The following table gives band gap and maximum atomic spin moment for 11 crystals that contain iron. These are calculated values, obtained with VASP at the LDA+U level. Before these calculations, all structures had been relaxed using PBE.

```
crystal     structure  band gap (eV)  max. spin moment of an atom (μB)
La2TiFeO6      P4/mmm           0.00                              3.98
FeO          P4_2/mmc           0.00                              3.73
FeO         rock salt           0.00                              3.79
FeO         NiAs type           0.00                              3.75
Zr2FeCuO6          R3           1.30                              4.31
AlFeAs2O6         R3m           1.49                              4.24
AlFeBiAsO6         R3           1.59                              4.26
Fe3PO7            R3m           1.64                              4.30
BiFeO3            R3c           2.21                              4.22
MnFeS2O8         Amm2           3.50                              4.65
MnFeS2O8         C2/m           3.67                              4.65
```

There is a general tendency for the maximum atomic spin moment to be larger where the band gap is larger. BiFeO3 and Zr2FeCuO6 are an exception: the band gap of BiFeO3 is larger (2.21 eV against 1.30 eV), but its maximum atomic spin moment of 4.22 μB is smaller than that of Zr2FeCuO6 (4.31 μB).